## Calculated formation energy, mean nearest-neighbour distance and density of crystals that contain selenium

Listed here are 14 crystals that contain selenium with their formation energy, mean nearest-neighbour distance and density. The values were calculated with PET-OMat-S, using UPET 0.3.1. The mean atomic mass requires no calculation beyond the formula itself.

| crystal | structure | formation energy (eV/atom) | mean nearest-neighbour distance (Å) | mean atomic mass (u) | density (g/cm³) |
|---|---|---|---|---|---|
| TeSe | P4/mmm | 0.09 | 2.9792 | 103 | 6.2 |
| Sn2SeS | Imma | -0.42 | 2.9577 | 87 | 5.5 |
| Sn4SeS3 | Cmmm | -0.42 | 2.9319 | 81 | 5.3 |
| Sn7Te3Se3S | Cm | -0.36 | 2.8976 | 106 | 5.9 |
| Mn2TeSe | P4/mmm | -0.18 | 2.8093 | 79 | 5.9 |
| BiSbSe3 | Pnma | -0.31 | 2.7360 | 114 | 6.3 |
| CrGe2Se3 | Immm | -0.20 | 2.7221 | 72 | 5.6 |
| MgZnSeS | P4/mmm | -0.88 | 2.6424 | 50 | 4.4 |
| Li2Sb2SeS3 | Pm | -0.64 | 2.5528 | 54 | 4.0 |
| Zn2Hg2Te2SeS | P3m1 | -0.35 | 2.5450 | 112 | 6.4 |
| Zn2TeSe | Pm | -0.58 | 2.5366 | 84 | 5.3 |
| Cu2AuAsSe4 | P-42m | -0.07 | 2.4499 | 89 | 6.3 |
| ZnCuSe2 | R3m | -0.39 | 2.4210 | 72 | 5.4 |
| Zn2SeS | Pm | -0.75 | 2.3922 | 60 | 4.6 |

No crystal in the table exceeds the formation energy of TeSe, which is 0.09 eV/atom, and none falls below that of MgZnSeS, which is -0.88 eV/atom. A higher density generally goes with a higher formation energy in this table, with some exceptions. Compared with TeSe, Zn2Hg2Te2SeS has the higher density (6.4 g/cm³ against 6.2 g/cm³) and yet the lower formation energy (-0.35 eV/atom against 0.09 eV/atom). BiSbSe3 and Mn2TeSe also depart from the tendency: BiSbSe3 has the higher density (6.3 g/cm³ against 5.9 g/cm³), yet its formation energy of -0.31 eV/atom is lower than the -0.18 eV/atom of Mn2TeSe. Among the entries, 7 crystals contain sulfur. Their mean formation energy is -0.55 eV/atom, while that of the others is -0.23 eV/atom.